## Crystals of space group Cmmm: density and transverse speed of sound

The table below lists the density and transverse speed of sound of 7 crystals of space group Cmmm, calculated with PBE in the unnamed code.

```
crystal      density (g/cm³)  transverse speed of sound (km/s)
TiSiO4                  4.14                              5.90
SiGeO4                  5.14                              5.53
Sc3InN4                 5.34                              4.87
WMo2O9                  4.72                              4.73
InPO4                   5.62                              4.00
TiWO4                   7.41                              3.85
Al6CoNi3Ru2             6.62                              3.75
```

The transverse speed of sound and the density tend to move in opposite directions: where the transverse speed of sound is higher, the density is mostly lower. The tendency does not hold for SiGeO4 and WMo2O9. Although the transverse speed of sound of SiGeO4 is higher (5.53 km/s, compared with 4.73 km/s), its density of 5.14 g/cm³ is higher than the 4.72 g/cm³ of WMo2O9. The density ranges from 4.14 g/cm³ for TiSiO4 to 7.41 g/cm³ for TiWO4.